### Calculated electron affinity, ionisation energy and band gap of films that contain calcium

Here 6 films that contain calcium are set out with their electron affinity, ionisation energy and band gap. None of these figures is measured: each was computed with SCAN in VASP 6.6.1. The crystal structures had been relaxed beforehand with PBEsol.

| crystal | crystal structure | film | electron affinity (eV) | ionisation energy (eV) | band gap (eV) |
|---|---|---|---|---|---|
| SrCaH4(010) | Pmc2_1 | 20.8 Å | 0.8 | 4.1 | 3.3 |
| CaH2(010) | Pnma | 3.5 Å | 1.5 | 5.4 | 3.8 |
| Ca2BrN(11-20) | R-3m | 7.3 Å | 1.5 | 3.1 | 1.5 |
| SrCaS2(110) | – | 8 Å, Ca at the surface | 2.1 | 4.8 | 2.7 |
| Ca2SbBr(11-20) | P-6m2 | 5.3 Å | 2.6 | 4.4 | 1.8 |
| CaMg2Bi2(0001) | P-3m1 | 22.8 Å | 3.0 | 3.8 | 0.8 |

- Of all the crystals listed, CaH2(010) has the highest ionisation energy (5.4 eV) and Ca2BrN(11-20) the lowest (3.1 eV).
- Crystals with a higher ionisation energy tend, on the whole, to have a larger band gap as well.
- This does not hold for every pair. Although the ionisation energy of SrCaS2(110) (4.8 eV) is higher than that of SrCaH4(010) (4.1 eV), the band gap of SrCaS2(110) is smaller: 2.7 eV against 3.3 eV.